Crystals that contain oxygen: calculated minimum optical phonon frequency and minimum direct gap

I ran WC calculations in SIESTA 5.4.2 for 12 crystals that contain oxygen, and the table gives the minimum optical phonon frequency and minimum direct gap that came out of them.

| crystal | structure | min. optical phonon at Γ (cm⁻¹) | minimum direct gap (eV) |
|---|---|---|---|
| GaCuO2 | P6_3/mmc | 45.41 | 1.56 |
| Cu2O | Pn-3m | 53.34 | 0.51 |
| TaAlO4 | Cmmm | 102.52 | 1.77 |
| Cd2SiO4 | I4/mmm | 101.21 | 1.90 |
| BiSbAs2O10 | P-1 | 78.05 | 0.98 |
| LiNbO2 | P6_3/mmc | 72.22 | 1.64 |
| MgSiO3 | R32 | 204.05 | 5.09 |
| Ba2YTaO6 | C2/m | 29.35 | 3.47 |
| CaSnO3 | cubic perovskite | -154.58 | 2.09 |
| SiPb2O4 | I4/mmm | 62.99 | 2.14 |
| Ba2ZnB2O6 | R-3m | 62.56 | 3.73 |
| BaTi2SnO6 | Amm2 | 68.60 | 1.18 |

I find the highest minimum optical phonon frequency for MgSiO3, 204.05 cm⁻¹, and the lowest for CaSnO3, -154.58 cm⁻¹. There is no clear tendency linking the minimum optical phonon frequencies and the minimum direct gaps of these crystals. Before reading the table, keep in mind that a negative frequency is my way of recording an imaginary one. If a structure shows an imaginary frequency, it is not stable in this form.